### Band gaps across crystals that contain selenium

The rows hold 8 crystals that contain selenium. Their band gaps are calculated values, obtained with vdW-DF3-opt1 in Quantum ESPRESSO. The geometries come from an earlier relaxation with HSE06. Mean atomic masses follow from the formulas. They are not results of the calculations.

| crystal | structure | band gap (eV) | mean atomic mass (u) |
|---|---|---|---|
| Ag2HgSiTeSe3 | Cm | 0.0 | 101.12 |
| MgSe | zinc blende | 2.6 | 51.64 |
| La2SeNF | C2/m | 2.0 | 77.96 |
| Mg3CdSe4 | P-43m | 1.9 | 62.65 |
| AuIrSe2 | R-3m | 0.6 | 136.78 |
| MgCd3Se4 | P-43m | 0.9 | 84.68 |
| CdSe | zinc blende | 0.4 | 95.69 |
| MgCdSe2 | P-4m2 | 1.4 | 73.66 |

The band gap of MgSe is the largest here, at 2.6 eV. That of Ag2HgSiTeSe3 is the smallest, at 0.0 eV. Crystals with a larger band gap tend to have a lower mean atomic mass. Exceptions exist. Take La2SeNF: its band gap, 2.0 eV, is larger than that of Mg3CdSe4, 1.9 eV. Yet its mean atomic mass, 77.96 u, is higher than that of Mg3CdSe4, 62.65 u. Of the crystals, 4 contain magnesium. Their mean band gap is 1.7 eV, against 0.8 eV for the others.